### The change in volume per atom, substitution energy and distance to the site's neighbours of point defects in crystals that contain lanthanum

The table lists the change in volume per atom, substitution energy and distance to the site's neighbours of 8 point defects in crystals that contain lanthanum, all calculated with PET-MAD-S 1.6 in UPET 0.3.1.

\begin{tabular}{lrrrrr}
\hline
crystal & crystal structure & defect & change in volume (\%) & substitution energy (eV) & mean distance to neighbours (Å) \\
\hline
LaSi2 & I4\_1/amd & Sr-doped, cell of 30 atoms & 0.57 & 0.8 & 3.2377 \\
LaAlTe3 & I-4m2 & Sr-doped, cell of 25 atoms & 0.18 & 0.4 & 3.2347 \\
LaSbTe & Cmme & Nb-doped, +0.8\% biaxial strain in the (110) plane, cell of 24 atoms & -0.65 & 3.4 & 3.2298 \\
La2Bi & I4/mmm & Hf-doped, cell of 30 atoms & -2.48 & 2.5 & 3.2094 \\
LaP & rock salt & Ba-doped, cell of 32 atoms & 1.37 & 1.6 & 3.1490 \\
LaNiAuSn2 & Cmme & Sb-doped, cell of 30 atoms & 0.06 & -0.2 & 2.7485 \\
Sr3LaSi8 & R32 & As-doped, cell of 24 atoms & 1.45 & -0.3 & 2.5419 \\
LaZnSbS & P4/nmm & Zr-doped, cell of 32 atoms & -1.49 & 2.1 & 2.4830 \\
\hline
\end{tabular}

Crystals with a larger change in volume per atom mostly have a lower substitution energy. Ba-doped LaP and Sb-doped LaNiAuSn2 go against the tendency. With 1.37 % against 0.06 %, the change in volume per atom of Ba-doped LaP is larger, while its substitution energy, 1.6 eV, is higher than that of Sb-doped LaNiAuSn2, -0.2 eV. Nb-doped LaSbTe has the highest substitution energy in the table, 3.4 eV, and As-doped Sr3LaSi8 has the lowest, at -0.3 eV.